**Calculated volume per atom, density and Poisson's ratio of crystals of space group R-3m that contain oxygen**

The table below lists the volume per atom, density and Poisson's ratio of 9 crystals of space group R-3m that contain oxygen, all calculated with PET-OMat-S in UPET 0.3.1.

```
crystal,volume per atom (Å³),density (g/cm³),Poisson's ratio
AlInAu2O4,13.3,9.36,0.3604
CeSnO4,12.6,7.10,0.3585
Li2TaCo3O8,9.9,5.99,0.2916
Fe2Co3NiO8,10.0,5.64,0.2921
CaPd4O8,14.5,5.22,0.3151
LaGe2BiO6,18.9,5.19,0.3044
Mg3Zn2O5,9.9,4.77,0.2737
Li3Fe3PdO8,10.2,4.58,0.2839
Li2Cr3SeO8,10.8,4.13,0.2554
```

The Poisson's ratio ranges from 0.2554 for Li2Cr3SeO8 up to 0.3604 for AlInAu2O4. On the whole, the Poisson's ratio is higher where the density is higher, although this is a tendency and not a strict rule.

One exception: Li2TaCo3O8 has a higher density than CaPd4O8 (5.99 g/cm³ against 5.22 g/cm³), while its Poisson's ratio is lower (0.2916 against 0.3151). Splitting the table in two, we find a mean Poisson's ratio of 0.2770 for the 3 crystals that contain lithium and of 0.3174 for the rest.